### Computed values of maximum gap near the Fermi level and defect formation energy for oxygen vacancies

This table holds calculated maximum gap near the Fermi level and defect formation energy for 11 oxygen vacancies. I ran the calculations in VASP at the r2SCAN level.

```
crystal    crystal structure                                               defect  max. gap near the Fermi level (eV)  defect formation energy (eV)
Al2SiO5                 Pnma  O vacancy (next to 1 Al and 1 Si), cell of 31 atoms                                 5.2                           6.1
Al3GaO6                   R3            O vacancy (site 2 of 2), cell of 39 atoms                                 4.3                           6.1
LaYP2O8                I-4m2            O vacancy (site 1 of 2), cell of 35 atoms                                 4.2                           5.3
RbHf2GaO6             P4/mmm            O vacancy (4-fold site), cell of 29 atoms                                 3.1                           2.3
Ba2ZrSnO6             P4/mmm           O vacancy (next to 2 Zr), cell of 29 atoms                                 3.1                           7.2
Sc2GaInO6                 Cm           O vacancy (next to 2 Ga), cell of 29 atoms                                 3.0                           5.4
GeBi2O5               Cmc2_1            O vacancy (1-fold site), cell of 31 atoms                                 2.8                           3.1
Mg4HfTiO8             P222_1            O vacancy (site 1 of 4), cell of 27 atoms                                 2.7                           7.2
Na3ClO                 Pm-3m                          O vacancy, cell of 39 atoms                                 1.5                           5.6
Au2O                   Pn-3m                          O vacancy, cell of 23 atoms                                 1.0                           0.3
Ca3GeO                  Imma                          O vacancy, cell of 29 atoms                                 0.5                           7.4
```

In this table the largest maximum gap near the Fermi level belongs to the O vacancy in Al2SiO5, with 5.2 eV, and the smallest maximum gap near the Fermi level to the O vacancy in Ca3GeO, with 0.5 eV. The maximum gap near the Fermi level and the defect formation energy do not appear to be related in any clear way here. I consider only neutral defects, with energies given for atoms exchanged with the pure elements.